Values of change in volume per atom, distance to the site's neighbours and gap between filled and empty levels calculated for selenium-doped crystals

For 10 selenium-doped crystals, the change in volume per atom, distance to the site's neighbours and gap between filled and empty levels given below were calculated with rVV10 in the unnamed code.

| crystal | crystal structure | defect | change in volume (%) | mean distance to neighbours (Å) | gap between filled and empty levels (eV) |
|---|---|---|---|---|---|
| MnCl2 | R-3m | Se-doped, cell of 36 atoms | -0.126 | 2.51 | 0.039 |
| ScGe2SbTe5 | P3m1 | Se-doped, cell of 36 atoms | -0.757 | 2.83 | 0.333 |
| C | R-3m | Se-doped, cell of 52 atoms | 7.723 | 1.87 | 0.058 |
| Bi2Te3 | R-3m | Se-doped, cell of 35 atoms | -0.918 | 3.22 | 0.197 |
| Pb3I5Br | P3m1 | Se-doped, cell of 36 atoms | -1.470 | 2.96 | 0.000 |
| Bi3Te2S | P-3m1 | Se-doped, cell of 48 atoms | -0.582 | 2.96 | 0.000 |
| Zn2In2S5 | R3m | Se-doped, cell of 36 atoms | 0.703 | 2.38 | 0.000 |
| GeSb2Te4 | R3m | Se-doped, cell of 28 atoms | 1.248 | 2.85 | 0.096 |
| Sb2Te3 | R-3m | Se-doped, cell of 35 atoms | -0.737 | 3.27 | 0.000 |
| WS2 | P6_3/mmc | Se-doped, cell of 24 atoms | 1.000 | 2.57 | 0.921 |

The change in volume per atom ranges from -1.470 % for Se-doped Pb3I5Br to 7.723 % for Se-doped C. The distance to the site's neighbours broadly decreases as the change in volume per atom increases across the table. Se-doped GeSb2Te4 is an exception: its change in volume per atom is larger than that of Se-doped MnCl2 (1.248 % against -0.126 %), yet its distance to the site's neighbours is larger (2.85 Å against 2.51 Å).